All 11 crystals that contain platinum in the table were run with PET-MAD-S 1.6 in UPET, and the columns give elastic constant C11, longitudinal speed of sound, shear modulus and mean nearest-neighbour distance.

| crystal | structure | C11 (GPa) | longitudinal speed of sound (km/s) | shear modulus (GPa) | mean nearest-neighbour distance (Å) |
|---|---|---|---|---|---|
| Ag3Pt | I4/mmm | 143.24 | 3.5 | 33.8 | 2.8587 |
| Zr4PdPt3Ge4 | P-43m | 188.78 | 4.7 | 50.1 | 2.6691 |
| PdPtSbAs | P3m1 | 151.43 | 3.6 | 23.4 | 2.6738 |
| La3Pt3As4 | I-43d | 143.56 | 3.8 | 38.4 | 2.7559 |
| Ba2AuPtAs2 | P-6m2 | 114.86 | 3.4 | 29.8 | 2.8524 |
| Sr2LiPt | R3m | 49.34 | 2.9 | 11.9 | 2.8868 |
| PtTe2 | Pa-3 | 94.21 | 3.1 | 9.3 | 2.7661 |
| PtBi2 | I4/mmm | 74.55 | 1.9 | 5.2 | 2.9658 |
| Pt3Sn | Cu3Au type | 217.88 | 3.7 | 48.7 | 2.8411 |
| InHgPt | P3m1 | 109.86 | 3.0 | 13.8 | 2.7840 |
| InPt6Sb | P4/mmm | 229.86 | 3.7 | 55.1 | 2.8508 |

The highest elastic constant C11 in the table belongs to InPt6Sb at 229.86 GPa, and the lowest to Sr2LiPt at 49.34 GPa. There is a tendency for elastic constant C11 and shear modulus to rise together: where the elastic constant C11 is higher, the shear modulus is usually higher too. Not every crystal follows the trend. For PdPtSbAs the elastic constant C11 is 151.43 GPa, higher than the 143.24 GPa of Ag3Pt, and still its shear modulus (23.4 GPa) is lower than that of Ag3Pt (33.8 GPa).